Calculated defect formation energy and maximum shift of a host atom for point defects in crystals that contain titanium

This entry records defect formation energy and maximum shift of a host atom for 8 point defects in crystals that contain titanium. None of the values are measured: each comes from a PBE calculation in the unnamed code.

| crystal | crystal structure | defect | defect formation energy (eV) | max. shift of a host atom (Å) |
|---|---|---|---|---|
| Ba2TiPbO6 | P4mm | Ti interstitial, cell of 31 atoms | −2.6 | 2.89 |
| Ti | hcp | Ti interstitial, cell of 37 atoms | 2.8 | 0.38 |
| Ti3TaSi3Ge | Pmm2 | Si-on-Ti antisite (site 3 of 3), cell of 32 atoms | 1.4 | 0.37 |
| TiO2 | P4_2/mnm | O vacancy, cell of 47 atoms | 4.3 | 0.34 |
| TiCoSi | P-62m | Co-on-Si antisite (next to 6 Co and 3 Ti), cell of 27 atoms | 1.8 | 0.24 |
| BaTiO3 | P4mm | Ti-on-Ba antisite, cell of 40 atoms | 2.3 | 0.19 |
| Ti2N2O | Cmc2_1 | N vacancy, cell of 29 atoms | 3.8 | 0.15 |
| TiW2 | Cmmm | W-on-Ti antisite, cell of 36 atoms | −0.3 | 0.02 |

Defect formation energy and maximum shift of a host atom do not appear to be connected in any clear way across these crystals. The largest maximum shift of a host atom in the table belongs to the Ti interstitial in Ba2TiPbO6 (2.89 Å), and the smallest to the W-on-Ti antisite in TiW2 (0.02 Å).